In the table that follows, 10 films with (110) faces are listed together with their electron affinity, minimum direct gap and ionisation energy. These values were not measured but calculated, with PBE in GPAW 26.7.0. The calculations started from structures that had already been relaxed with PBEsol.

```
crystal        crystal structure                    film  electron affinity (eV)  minimum direct gap (eV)  ionisation energy (eV)
Pb5TeSe4(110)               C2/m                   8.2 Å                    3.44                     1.01                     4.4
Li4PC2N3(110)               Amm2                   6.0 Å                    1.75                     2.97                     4.7
ZnTe(110)            zinc blende                   8.6 Å                    3.17                     1.97                     5.1
BAs(110)             zinc blende                   8.5 Å                    4.75                     1.29                     5.2
GaP(110)             zinc blende                   5.8 Å                    4.95                     0.81                     5.4
BP(110)                        –  10 Å, P at the surface                    4.85                     1.51                     5.4
ZnSe(110)            zinc blende                  11.9 Å                    3.86                     1.79                     5.7
HfSnS4(110)                 Imma                   7.7 Å                    5.21                     0.95                     6.2
NaCl(110)              rock salt                   9.9 Å                    1.88                     4.32                     6.2
SnO2(110)               I4_1/amd                   7.1 Å                    4.91                     1.71                     6.5
```

Where the electron affinity was larger, the minimum direct gap was mostly smaller. An exception was found in SnO2(110) and Pb5TeSe4(110). Although the electron affinity was larger for SnO2(110) (4.91 eV) than for Pb5TeSe4(110) (3.44 eV), the minimum direct gap of SnO2(110) was larger: 1.71 eV against 1.01 eV. The largest minimum direct gap in the table was that of NaCl(110), 4.32 eV, and the smallest was that of GaP(110), 0.81 eV.